**The maximum atomic spin moments of crystals that contain sulfur**

For 9 crystals that contain sulfur, the maximum atomic spin moments were calculated with rVV10 using VASP and are given below. The crystal structures were relaxed beforehand with PBE+D3(BJ). The mean atomic mass is not a calculated result but follows from the chemical formula.

| crystal | mean atomic mass (u) | max. spin moment of an atom (μB) |
|---|---|---|
| VSnS4 (P3m1) | 49.65 | 1.1 |
| NbReMo2S8 (P-6m2) | 60.62 | 0.0 |
| VW2MoS8 (P-6m2) | 64.25 | 0.7 |
| VWSeS3 (P3m1) | 68.32 | 0.8 |
| TiReSe2S2 (P3m1) | 76.02 | 0.3 |
| VMoTe2S2 (P3m1) | 77.70 | 0.7 |
| TaRe2SnSe3S5 (P3m1) | 89.11 | 0.0 |
| VWTe2S2 (P3m1) | 92.35 | 0.6 |
| V2Pt3Se9S (P3m1) | 95.33 | 1.4 |

No consistent trend connects the mean atomic mass with the maximum atomic spin moment here. The 3 crystals that contain rhenium have a mean maximum atomic spin moment of 0.1 μB, the others one of 0.9 μB.